## Calculated mean nearest-neighbour distance and surface energy of films with (110) faces

We calculated the mean nearest-neighbour distance and surface energy of 17 films with (110) faces with PET-OMat-S. The runs were done in UPET 0.3.1. The table shows the results.

| crystal | crystal structure | film | mean nearest-neighbour distance (Å) | surface energy (J/m²) |
|---|---|---|---|---|
| YCu(110) | CsCl type | 12.1 Å | 2.879 | 0.911 |
| LiInTe2(110) | I-42d | 9.2 Å | 2.751 | 0.276 |
| Al2CuAg(110) | P4mm | 6.0 Å | 2.668 | 0.996 |
| TiTaRu2(110) | P4/mmm | 8.7 Å | 2.636 | 2.229 |
| ZnTe(110) | zinc blende | 6.6 Å | 2.628 | 0.253 |
| WMo3(110) | Cmme | 7.8 Å | 2.578 | 3.064 |
| TiNbRu2(110) | Heusler | 4.4 Å | 2.563 | 2.040 |
| Al2Pd3(110) | I4/mmm | 4.4 Å | 2.518 | 1.214 |
| LiTiFePt(110) | F-43m | 8.3 Å | 2.508 | 1.572 |
| FeNi(110) | P4/mmm | 10.5 Å | 2.483 | 2.484 |
| NiCu(110) | C2/m | 7.2 Å | 2.403 | 2.216 |
| SiS2(110) | I-42d | 13.4 Å | 2.109 | 0.555 |
| In2O3(110) | C2/m | 6.4 Å | 2.079 | 0.761 |
| FeNi3B2(110) | Fmm2 | 5.4 Å | 2.023 | 2.361 |
| GaN(110) | zinc blende | 14.6 Å | 1.940 | 1.744 |
| GeO2(110) | rutile | 6.3 Å | 1.840 | 0.637 |
| MoB4(110) | Immm | 7.6 Å | 1.824 | 1.860 |

There is no clear link between the surface energy and the mean nearest-neighbour distance here. Mean surface energy of the 3 crystals that contain nickel: 2.354 J/m². Mean surface energy of the others: 1.294 J/m². The surface energy ranges from 0.253 J/m² for ZnTe(110) to 3.064 J/m² for WMo3(110).